The surface energy, work function and mean nearest-neighbour distance given here for 13 films with (110) faces that contain boron are computed values. They come from PBEsol calculations carried out with Quantum ESPRESSO.

| crystal | crystal structure | film | surface energy (J/m²) | work function (eV) | mean nearest-neighbour distance (Å) |
|---|---|---|---|---|---|
| Fe3NiB2(110) | Fmm2 | 5.4 Å | 2.93 | 4.47 | 2.0434 |
| FeCoB(110) | Fmmm | 7.1 Å | 2.98 | 4.54 | 2.0230 |
| FeCo2NiB2(110) | Fmm2 | 3.6 Å | 2.78 | 4.54 | 1.9576 |
| FeNiB(110) | Fmmm | 7.1 Å | 2.76 | 4.63 | 2.0287 |
| BeAlB(110) | half-Heusler | 5.2 Å | 2.01 | 4.67 | 2.0920 |
| MoB(110) | I4_1/amd | 4.4 Å | 3.07 | 4.82 | 2.0172 |
| AlRe2B2(110) | Cmmm | 8.8 Å | 3.11 | 4.92 | 2.0808 |
| SrB6(110) | Pm-3m | 14.7 Å | 3.05 | 4.96 | 1.8761 |
| CrB(110) | I4_1/amd | 5.1 Å | 3.36 | 5.12 | 1.9234 |
| MoB4(110) | Immm | 10.1 Å | 2.29 | 5.13 | 1.8300 |
| FeB(110) | I4_1/amd | 5.1 Å | 2.58 | 5.31 | 1.9178 |
| FeNiB2(110) | Amm2 | 6.2 Å | 2.32 | 5.37 | 1.9084 |
| BP(110) | zinc blende | 4.8 Å | 2.22 | 5.86 | 1.9218 |

The mean nearest-neighbour distance generally decreases with increasing work function. This holds for most, though not necessarily all, of the crystals. An example against the trend is AlRe2B2(110). Its work function of 4.92 eV exceeds the 4.54 eV of FeCo2NiB2(110). Its mean nearest-neighbour distance of 2.0808 Å is nonetheless larger than that of FeCo2NiB2(110), which is 1.9576 Å. The mean nearest-neighbour distance of BeAlB(110) is the largest in this set, at 2.0920 Å. At the other end, MoB4(110) has a mean nearest-neighbour distance of 1.8300 Å.